We calculated volume per atom, formation energy, density and minimum optical phonon frequency for 10 crystals of two elements with MACE-MPA-0 in MACE 0.3.16, and the results are collected in the table below.

```
crystal             volume per atom (Å³)  formation energy (eV/atom)  density (g/cm³)  min. optical phonon at Γ (cm⁻¹)
Ba2Sr7 (P-3m1)                     56.02                        0.01             2.92                            31.44
Al4Ga (I4/mmm)                     16.73                        0.01             3.53                            66.42
TiO2 (Pbcn)                        10.57                       -3.17             4.18                           110.57
SiSn (Pmma)                        27.22                        0.14             4.48                            67.86
CdSi2 (R-3m)                       20.60                        0.28             4.53                            73.17
NbV (Cmmm)                         15.94                        0.06             7.49                           165.94
HfZn3 (I4/mmm)                     16.47                       -0.14             9.44                            68.11
NiRh2 (I4/mmm)                     13.27                        0.04            11.03                           136.99
AgRh3 (P4/mmm)                     15.04                        0.15            11.50                            84.15
TaRu3 (Cu3Au type)                 15.04                       -0.19            13.37                            68.31
```

In most cases a larger volume per atom goes along with a lower minimum optical phonon frequency. CdSi2 and HfZn3 are a case where it does not hold. CdSi2 has 20.60 Å³ for volume per atom and HfZn3 has 16.47 Å³, yet the minimum optical phonon frequency of CdSi2 is higher, at 73.17 cm⁻¹ against 68.11 cm⁻¹. For minimum optical phonon frequency, the range runs from 31.44 cm⁻¹ for Ba2Sr7 up to 165.94 cm⁻¹ for NbV.